**Volume per atom and density across crystals that contain yttrium**

The table lists the volume per atom and density of 10 crystals that contain yttrium, all calculated with MACE-MPA-0+D3(BJ) in MACE 0.3.16.

```json
[
  {"crystal": "Y7AlN8", "structure": "Cm", "volume per atom (Å³)": 16.105, "density (g/cm³)": 4.91},
  {"crystal": "Y3InN4", "structure": "C2/c", "volume per atom (Å³)": 13.996, "density (g/cm³)": 6.49},
  {"crystal": "YScCO", "structure": "P6_3mc", "volume per atom (Å³)": 15.269, "density (g/cm³)": 4.40},
  {"crystal": "YScTaNbO8", "structure": "P2", "volume per atom (Å³)": 12.319, "density (g/cm³)": 6.02},
  {"crystal": "KYTaBiO6", "structure": "P4mm", "volume per atom (Å³)": 15.214, "density (g/cm³)": 6.70},
  {"crystal": "YGaInN3", "structure": "Cm", "volume per atom (Å³)": 14.760, "density (g/cm³)": 5.92},
  {"crystal": "Y5GaN6", "structure": "P-6m2", "volume per atom (Å³)": 16.087, "density (g/cm³)": 5.15},
  {"crystal": "Y2AlGaN4", "structure": "P2/m", "volume per atom (Å³)": 11.510, "density (g/cm³)": 5.96},
  {"crystal": "Y2AlGa2InN6", "structure": "P1", "volume per atom (Å³)": 13.676, "density (g/cm³)": 5.50},
  {"crystal": "YAlS3", "structure": "R32", "volume per atom (Å³)": 20.571, "density (g/cm³)": 3.42}
]
```

No crystal in the table exceeds the volume per atom of YAlS3, and none falls below that of Y2AlGaN4. The volume per atom and the density tend to move in opposite directions. Where the volume per atom is larger, the density is mostly lower. An exception appears between KYTaBiO6 (volume per atom 15.214 Å³, density 6.70 g/cm³) and Y2AlGaN4 (volume per atom 11.510 Å³, density 5.96 g/cm³). The volume per atom is larger for KYTaBiO6, but its density is higher. Why is KYTaBiO6 denser than Y2AlGaN4 when its atoms occupy more volume? Its atoms are heavier on average, at 61.4 u versus 41.3 u, and that accounts for the difference. YScCO and KYTaBiO6 have nearly the same volume per atom, 15.269 Å³ and 15.214 Å³, but clearly different densities, 4.40 g/cm³ and 6.70 g/cm³.